## Calculated change in volume per atom and distance to the site's neighbours of point defects in crystals that contain silver

So far I have finished 10 point defects in crystals that contain silver. The table shows their change in volume per atom and distance to the site's neighbours, all calculated with PBE in Quantum ESPRESSO.

| crystal | crystal structure | defect | change in volume (%) | mean distance to neighbours (Å) |
|---|---|---|---|---|
| SrAgN | P4_2/mmc | S-doped, cell of 24 atoms | 4.87 | 2.3129 |
| CuAgHgI4 | P222 | In-doped, cell of 28 atoms | 1.19 | 3.0058 |
| In5AgS8 | F-43m | 20% Zn | -3.65 | 2.5601 |
| Ag | fcc | 3.7% Li | -0.69 | 2.9081 |
| Ni4CuAgSn2 | R-3m | 25% Mn | 3.91 | 2.8726 |
| BaAgAs | P6_3/mmc | Mg-doped, cell of 24 atoms | 0.62 | 2.6518 |
| ScAgS2 | R3m | Sb-doped, cell of 28 atoms | 2.08 | 2.8834 |
| SrAg4PbO4 | C2 | Cl-doped, cell of 30 atoms | 5.80 | 2.5923 |
| Sr2Zn5Ag5 | P6mm | 6.67% Pd | -0.68 | 2.7613 |
| CsAgF3 | I4/mcm | 8.33% O | 0.70 | 2.0365 |

Of the crystals in the table, Cl-doped SrAg4PbO4 has the largest change in volume per atom (5.80 %) and In5AgS8 with 20% Zn the smallest change in volume per atom (-3.65 %). I looked for a trend between distance to the site's neighbours and change in volume per atom but found none that is clear in these data. Although In5AgS8 with 20% Zn (2.5601 Å) and Cl-doped SrAg4PbO4 (2.5923 Å) are nearly equal in distance to the site's neighbours, they differ clearly in change in volume per atom, with -3.65 % and 5.80 % respectively. The mean change in volume per atom differs between the two groups, at 3.33 % for the 3 crystals that contain strontium and 0.59 % for all others.